For 18 point defects in crystals that contain niobium, the substitution energy, change in volume per atom and distance to the site's neighbours given here come from MACE-MPA-0 calculations run in MACE.

| crystal | crystal structure | defect | substitution energy (eV) | change in volume (%) | mean distance to neighbours (Å) |
|---|---|---|---|---|---|
| NbGaO4 | C2/m | Se-doped, cell of 36 atoms | 4.91 | 3.6 | 2.363 |
| Ba2ScNbO6 | Fm-3m | Sr-doped, cell of 40 atoms | 4.88 | 4.3 | 2.346 |
| Ba2LaNbO6 | C2/m | Sr-doped, cell of 40 atoms | 2.65 | 0.0 | 2.455 |
| Nb2CN | Imm2 | Cl-doped, cell of 32 atoms | 2.55 | 2.9 | 2.426 |
| Ta5NbN6 | Pmm2 | C-doped, cell of 24 atoms | 1.95 | 0.4 | 2.228 |
| TaNbN | P4/nmm | S-doped, cell of 24 atoms | 1.90 | 3.6 | 2.411 |
| ZrNbN2 | P-6m2 | C-doped, cell of 36 atoms | 1.49 | 0.3 | 2.251 |
| TaNbC2 | R-3m | Mo-doped, cell of 28 atoms | 1.13 | -0.5 | 2.248 |
| NbMoCN | P3m1 | W-doped, cell of 36 atoms | 1.12 | -0.6 | 2.223 |
| Zr3Nb2Ga3 | P6_3/mcm | Zn-doped, cell of 32 atoms | 1.03 | 0.0 | 2.900 |
| Nb2GaC | P6_3/mmc | Sn-doped, cell of 32 atoms | 0.50 | 1.1 | 3.046 |
| ScNbCo2Sb2 | R3m | Lu-doped, cell of 24 atoms | 0.25 | 0.9 | 2.893 |
| NbSi2 | I4/mmm | Al-doped, cell of 27 atoms | 0.24 | 0.3 | 2.712 |
| Ta3Nb2VC3 | P3m1 | Hf-doped, cell of 36 atoms | -0.20 | 0.6 | 2.236 |
| Nb3B2 | P4/mbm | P-doped, cell of 30 atoms | -0.38 | 1.5 | 2.004 |
| TaNbP2 | C2 | Hf-doped, cell of 36 atoms | -0.50 | 0.7 | 2.557 |
| Ba2NbRuO6 | Fm-3m | La-doped, cell of 40 atoms | -1.00 | -0.6 | 2.805 |
| Nb2AlN3 | C2/m | O-doped, cell of 36 atoms | -2.09 | 0.2 | 2.194 |

Knowing the distance to the site's neighbours of a crystal here says little about its change in volume per atom. With distances to the site's neighbours of 2.455 Å and 2.426 Å, Sr-doped Ba2LaNbO6 and Cl-doped Nb2CN are almost alike in distance to the site's neighbours, yet their changes in volume per atom differ clearly: 0.0 % against 2.9 %.

Only neutral defects are considered. The pure elements serve as the source and sink for added or removed atoms.